# Table of crystals of space group R3m with their mean nearest-neighbour distance, maximum zone-centre phonon frequency without LO shift and elastic constant C33

Here we compare 12 crystals of space group R3m by their mean nearest-neighbour distance, maximum zone-centre phonon frequency without LO shift and elastic constant C33. All values come from calculations with PET-OMAD-S in UPET.

```
crystal,mean nearest-neighbour distance (Å),"max. phonon at Γ, no LO shift (cm⁻¹)",C33 (GPa)
LaZnGaPt,2.688,197,98.6
In7Sb5As2,2.746,206,81.3
Ge5Te4Se,2.689,213,24.1
Zn3Cd3HgSe7,2.511,228,98.0
InAuP2,2.427,303,104.1
Li4In2CdPd,2.729,354,102.9
Ge2Pb5C3,2.451,526,102.0
NbWSiC,2.267,652,332.1
CuRh2N2Cl2,2.058,688,199.4
AlGa4N5,1.929,759,374.4
ZrHfAl4C5,2.080,783,354.6
ZrSi6Ge2C5,2.029,873,174.0
```

As a rule, the elastic constant C33 is lower where the mean nearest-neighbour distance is larger. The tendency does not hold for Li4In2CdPd and Zn3Cd3HgSe7. Although Li4In2CdPd has a larger mean nearest-neighbour distance (2.729 Å against 2.511 Å), its elastic constant C33 is higher than that of Zn3Cd3HgSe7 (102.9 GPa against 98.0 GPa). Crystals that contain carbon, 4 in this table, reach a mean elastic constant C33 of 240.7 GPa, while the others average 135.3 GPa. A similar mean nearest-neighbour distance, 2.058 Å for CuRh2N2Cl2 and 2.080 Å for ZrHfAl4C5, does not bring a similar elastic constant C33. The values are 199.4 GPa and 354.6 GPa.